**Electron affinity, ionisation energy and band gap for films with (11-20) faces**

Each row holds one of 17 films with (11-20) faces. The columns give the electron affinity, ionisation energy and band gap, calculated with HSE06@PBE in GPAW 26.7.0. These calculations start from structures relaxed with PBEsol.

```json
[
  {"crystal": "LiInS2(11-20)", "crystal structure": "R3m", "film": "3.8 Å", "electron affinity (eV)": 3.07, "ionisation energy (eV)": 7.08, "band gap (eV)": 4.00},
  {"crystal": "Li2In2TeS3(11-20)", "crystal structure": "–", "film": "8 Å, Te at the surface", "electron affinity (eV)": 3.59, "ionisation energy (eV)": 6.39, "band gap (eV)": 2.80},
  {"crystal": "GaAlAs2(11-20)", "crystal structure": "R3m", "film": "18.0 Å", "electron affinity (eV)": 3.98, "ionisation energy (eV)": 5.48, "band gap (eV)": 1.50},
  {"crystal": "Al3InN4(11-20)", "crystal structure": "P3m1", "film": "4.8 Å", "electron affinity (eV)": 3.81, "ionisation energy (eV)": 6.08, "band gap (eV)": 2.27},
  {"crystal": "NaLaO2(11-20)", "crystal structure": "R-3m", "film": "7.3 Å", "electron affinity (eV)": 1.09, "ionisation energy (eV)": 4.80, "band gap (eV)": 3.72},
  {"crystal": "MgZnO2(11-20)", "crystal structure": "R-3m", "film": "9.0 Å", "electron affinity (eV)": 3.33, "ionisation energy (eV)": 6.21, "band gap (eV)": 2.88},
  {"crystal": "Na3LiS4(11-20)", "crystal structure": "P-6m2", "film": "4.3 Å", "electron affinity (eV)": 1.78, "ionisation energy (eV)": 4.56, "band gap (eV)": 2.78},
  {"crystal": "MgZnHgTe3(11-20)", "crystal structure": "P3m1", "film": "4.5 Å", "electron affinity (eV)": 3.12, "ionisation energy (eV)": 5.91, "band gap (eV)": 2.79},
  {"crystal": "InAlN2(11-20)", "crystal structure": "P3m1", "film": "6.6 Å", "electron affinity (eV)": 4.03, "ionisation energy (eV)": 6.20, "band gap (eV)": 2.17},
  {"crystal": "LiGaO2(11-20)", "crystal structure": "R-3m", "film": "4.4 Å", "electron affinity (eV)": 3.17, "ionisation energy (eV)": 6.81, "band gap (eV)": 3.65},
  {"crystal": "ZnCdTeSe(11-20)", "crystal structure": "P3m1", "film": "4.3 Å", "electron affinity (eV)": 3.09, "ionisation energy (eV)": 6.30, "band gap (eV)": 3.22},
  {"crystal": "MgSe(11-20)", "crystal structure": "wurtzite", "film": "10.5 Å", "electron affinity (eV)": 3.15, "ionisation energy (eV)": 6.88, "band gap (eV)": 3.74},
  {"crystal": "ZnHgS2(11-20)", "crystal structure": "R3m", "film": "5.9 Å", "electron affinity (eV)": 3.98, "ionisation energy (eV)": 6.51, "band gap (eV)": 2.54},
  {"crystal": "CaCdF4(11-20)", "crystal structure": "R-3m", "film": "5.7 Å", "electron affinity (eV)": 2.47, "ionisation energy (eV)": 8.42, "band gap (eV)": 5.95},
  {"crystal": "Al3AsP2(11-20)", "crystal structure": "P3m1", "film": "9.8 Å", "electron affinity (eV)": 4.44, "ionisation energy (eV)": 6.01, "band gap (eV)": 1.57},
  {"crystal": "GaAlN2(11-20)", "crystal structure": "R3m", "film": "7.8 Å", "electron affinity (eV)": 3.31, "ionisation energy (eV)": 6.51, "band gap (eV)": 3.20},
  {"crystal": "ZnCdTe2(11-20)", "crystal structure": "–", "film": "9 Å, Te at the surface", "electron affinity (eV)": 3.33, "ionisation energy (eV)": 5.69, "band gap (eV)": 2.36}
]
```

The largest electron affinity in the table belongs to Al3AsP2(11-20), at 4.44 eV. The smallest belongs to NaLaO2(11-20), at 1.09 eV. As a rule, a larger band gap comes with a smaller electron affinity. The trend is clear but not strict.

LiGaO2(11-20) and Na3LiS4(11-20) go against this tendency. LiGaO2(11-20) has the larger band gap of the two (3.65 eV against 2.78 eV). Yet its electron affinity is larger (3.17 eV against 1.78 eV). The band gap is almost equal for NaLaO2(11-20) (3.72 eV) and LiGaO2(11-20) (3.65 eV). The electron affinity is 1.09 eV for NaLaO2(11-20) and 3.17 eV for LiGaO2(11-20).